Table of bulk modulus and lattice parameter a for crystals of space group P3m1

The bulk modulus and lattice parameter a in this table rest on calculations with vdW-DF-C09 in SIESTA 5.4.2 and cover 8 crystals of space group P3m1.

```
crystal,bulk modulus (GPa),a (Å)
MgSnN2,112.1,3.455
GaBP2,106.2,3.521
Ge3C,85.5,3.632
Zn2SeS,75.0,3.881
Ge3Te2Se,53.8,4.147
Zn2TeSe,64.7,4.152
Ga2InSbAs2,52.7,4.241
BaCd2TeC,54.5,4.295
```

- As a rule, the lattice parameter a is smaller where the bulk modulus is higher, with some exceptions.
- Compared with Ge3Te2Se, Zn2TeSe has a higher bulk modulus (64.7 GPa against 53.8 GPa) and still a lattice parameter a that is larger (4.152 Å against 4.147 Å).
- At 112.1 GPa, the bulk modulus of MgSnN2 is the highest in the table. The lowest bulk modulus belongs to Ga2InSbAs2, with 52.7 GPa.